Calculated volume per atom and bulk modulus are given below for 15 crystals of space group I4/mmm. All values were obtained with PET-OMat-S using UPET. Not all of these crystals need be possible to make. Calculations like these do not decide that, and some exist only on paper.

```
crystal       volume per atom (Å³)  bulk modulus (GPa)
Mg4Cd2P2ICl5                 22.98               47.58
Ti2Nb2CN3                    10.54              275.73
Ta2NbMo2C5                   10.95              305.59
Mg4Cd2P2I5Cl                 27.88               42.16
Al3Co4                       12.19              143.39
BaCrSb2                      31.19               34.69
La12AlGaAs2                  29.47               41.79
Ni3Pd                        12.00              187.52
Ag5Au4                       17.82              107.74
InSn3                        27.77               41.46
Fe4Ni3Pt                     11.96              170.85
SrLi2Ga2                     22.41               32.26
NbVGa2Pb4O12                 12.64              152.38
Ti4CN2                       11.12              215.62
Zr3Hf2N5                     11.94              243.49
```

- The largest volume per atom here belongs to BaCrSb2 (31.19 Å³), and the smallest to Ti2Nb2CN3 (10.54 Å³).
- Where the volume per atom is larger, the bulk modulus is usually lower, although the relation is not strict.
- Mg4Cd2P2I5Cl and SrLi2Ga2 run against this trend. The volume per atom of Mg4Cd2P2I5Cl is larger (27.88 Å³ versus 22.41 Å³), while its bulk modulus is higher (42.16 GPa versus 32.26 GPa).
- Crystals that contain carbon, of which there are 3, have a mean volume per atom of 10.87 Å³. The rest average 20.02 Å³.